## Mean nearest-neighbour distance and density of states near the Fermi level of crystals of two elements: calculated values

Calculated values of the mean nearest-neighbour distance and density of states near the Fermi level are reported here for 9 crystals of two elements. All calculations were carried out in VASP at the OFR2 level.

```
crystal,structure,mean nearest-neighbour distance (Å),DOS within 0.2 eV of the Fermi level (states/eV per atom)
CoSi,Pnma,2.2598,0.536
WAs2,Cmc2_1,2.4658,0.199
Mo2Si,P-62m,2.5249,0.592
Ti2Si,P-62m,2.5686,0.557
VRh3,Cu3Au type,2.6601,0.573
AlRh7,Fm-3m,2.6733,0.960
TaAl3,I4/mmm,2.7050,0.160
BaSi2,CdI2 type,2.7147,0.304
PtRh,P4/mmm,2.7252,1.743
```

In this set, the mean nearest-neighbour distance and the density of states near the Fermi level appear to be unrelated.